# Computed volume per atom and density for a set of crystals of space group C2

I calculated the volume per atom and density of 10 crystals of space group C2 with PET-OMat-S+D3(BJ), using UPET 0.3.1, and the values are collected below. Only the mean atomic mass is not a calculated quantity here, since it follows from the formula.

| crystal | volume per atom (Å³) | density (g/cm³) | mean atomic mass (u) |
|---|---|---|---|
| Si3GeO8 | 13.98 | 2.8 | 23.74 |
| SiGeO4 | 15.20 | 3.0 | 27.45 |
| Nb2BiSbCl16 | 28.91 | 3.1 | 54.19 |
| ZnCdP2S6 | 20.65 | 3.5 | 43.21 |
| GeSnO4 | 18.54 | 3.8 | 42.56 |
| BaLaBiCl8 | 26.10 | 4.4 | 69.89 |
| Mg2Ge2Sb3As | 29.31 | 4.5 | 79.26 |
| Cd6TeS5 | 26.60 | 5.0 | 80.20 |
| Al3GaBi2Sb2 | 30.59 | 5.5 | 101.52 |
| AlGaAg2Te2Se2 | 27.22 | 5.5 | 90.70 |

At the top of the range in volume per atom is Al3GaBi2Sb2 with 30.59 Å³, at the bottom Si3GeO8 with 13.98 Å³. In general, where the volume per atom is larger, the mean atomic mass tends to be higher too. Nb2BiSbCl16 and Cd6TeS5 go against this. Nb2BiSbCl16 has the larger volume per atom of the two (28.91 Å³ against 26.60 Å³), but its mean atomic mass of 54.19 u is lower than the 80.20 u of Cd6TeS5. The mean volume per atom is 15.91 Å³ for the 3 crystals that contain oxygen and 27.05 Å³ for the remaining ones.